We calculate the volume per atom and density of 9 crystals that contain nitrogen with BLYP+D3(BJ) in VASP 6.6.1, and the following table reports the results. Unlike the other columns, the mean atomic mass requires no calculation, since the formula determines it.

```
crystal    structure  mean atomic mass (u)  volume per atom (Å³)  density (g/cm³)
BN               R3m                  12.4                   8.6              2.4
LiNO3           R-3c                  13.8                   9.4              2.4
GaN          WC type                  41.9                  10.2              6.8
TaN          WC type                  97.5                  10.8             15.0
TiNF            Pmmn                  27.0                  11.1              4.0
TaN            P-62m                  97.5                  11.4             14.2
GaN      zinc blende                  41.9                  11.7              6.0
Ta3N           P-3m1                 139.2                  14.6             15.9
YN       zinc blende                  51.5                  18.0              4.7
```

YN shows the largest volume per atom in the table (18.0 Å³), while BN shows the smallest (8.6 Å³). The volume per atom and the mean atomic mass largely move together: where the volume per atom is larger, the mean atomic mass is usually higher too. Compare GaN (zinc blende) with TaN (WC type). The volume per atom of GaN (zinc blende) is larger (11.7 Å³ against 10.8 Å³), while its mean atomic mass is lower (41.9 u against 97.5 u).